Point defects in crystals that contain potassium: outward shift of the neighbours and maximum shift of a host atom

The table covers 11 point defects in crystals that contain potassium. Each row gives outward shift of the neighbours and maximum shift of a host atom as calculated with PBEsol, using VASP 6.6.1.

\begin{tabular}{lrrrr}
\hline
crystal & crystal structure & defect & mean outward shift of neighbours (Å) & max. shift of a host atom (Å) \\
\hline
KCSN & Pbcm & K vacancy, cell of 31 atoms & 0.235 & 0.3 \\
K2MoCl6 & Fm-3m & Cl vacancy, cell of 35 atoms & 0.176 & 0.2 \\
K2Sn2O3 & I2\_13 & K vacancy, cell of 27 atoms & 0.150 & 0.2 \\
KPd2O3 & R-3m & Pd vacancy (6-fold site), cell of 23 atoms & 0.147 & 0.5 \\
KCl & rock salt & K vacancy, cell of 31 atoms & 0.110 & 0.1 \\
K3BaSe2Cl & P4/mmm & Cl vacancy, cell of 27 atoms & 0.082 & 0.1 \\
K2Hg2BiSb & P-6m2 & Bi-on-Sb antisite, cell of 24 atoms & 0.056 & 0.1 \\
K2Be2AsP & P-6m2 & Be-on-As antisite, cell of 24 atoms & 0.015 & 0.0 \\
KHgSb & P6\_3/mmc & Hg vacancy, cell of 23 atoms & -0.107 & 0.1 \\
K4ICl3 & Pm-3m & K vacancy (next to 4 Cl and 2 I), cell of 31 atoms & -0.356 & 1.6 \\
K3Sb & Fm-3m & K vacancy (next to 4 K and 4 Sb), cell of 31 atoms & -0.535 & 1.1 \\
\hline
\end{tabular}

Sorting by maximum shift of a host atom does not bring the outward shift of the neighbours into any clear order in this set. Averaged over the crystals that contain antimony, 3 in all, the outward shift of the neighbours is −0.195 Å. For the rest it is 0.070 Å.